**Films with (100) faces: minimum direct gap and electron affinity**

Collected here are 8 films with (100) faces together with their minimum direct gap and electron affinity, as calculated in CP2K with LDA. All structures had been relaxed with PBE before the properties were calculated with a different method.

| crystal | crystal structure | film | minimum direct gap (eV) | electron affinity (eV) |
|---|---|---|---|---|
| GaInAsP(100) | Pmn2_1 | 8.3 Å | 1.138 | 4.1 |
| GaInTeSe(100) | C2 | 4.2 Å | 1.383 | 4.2 |
| Zn3Cd2TeSe4(100) | Imm2 | 6.3 Å | 1.405 | 4.2 |
| K2CdSiSe4(100) | I-4 | 3.8 Å | 1.444 | 3.8 |
| ZrSO(100) | P4/nmm | 3.6 Å | 2.097 | 4.8 |
| KLaTi2O6(100) | I-42m | 8.3 Å | 2.156 | 4.1 |
| Al2GaAs2N(100) | Imm2 | 3.8 Å | 2.388 | 3.6 |
| MgZnF4(100) | P-42_1m | 9.5 Å | 4.302 | 5.1 |

In this table, the minimum direct gap and the electron affinity show no clear relation to each other. Averaged over the 3 crystals that contain gallium, the electron affinity comes to 4.0 eV. For the remaining crystals the mean is 4.4 eV.